For 7 crystals that contain nitrogen, Fermi velocity and density of states near the Fermi level were calculated with MS2, using GPAW. The table gives the results. Before these calculations, all structures had been relaxed with PBEsol. Mean atomic mass is a property of the formula, not a result of these runs.

| crystal | mean atomic mass (u) | mean Fermi velocity (×10⁵ m/s) | DOS within 0.2 eV of the Fermi level (states/eV per atom) |
|---|---|---|---|
| Ti2N (CdI2 type) | 36.58 | 2.3 | 0.96 |
| ZrCrN2 (P4/mmm) | 42.81 | 6.2 | 0.32 |
| HfCrN2 (P4/mmm) | 64.62 | 6.5 | 0.30 |
| ZrN (rock salt) | 52.62 | 10.5 | 0.32 |
| HfN (rock salt) | 96.25 | 11.2 | 0.30 |
| MoN (NiAs type) | 54.98 | 3.4 | 0.88 |
| CrN (rock salt) | 33.00 | 2.3 | 0.61 |

Sorting by density of states near the Fermi level brings out an inverse trend. A higher density of states near the Fermi level generally means a lower Fermi velocity. The tendency does not always hold. For ZrN, the density of states near the Fermi level is higher than for HfCrN2 (0.32 states/eV per atom against 0.30 states/eV per atom), and still its Fermi velocity is higher (10.5 ×10⁵ m/s against 6.5 ×10⁵ m/s).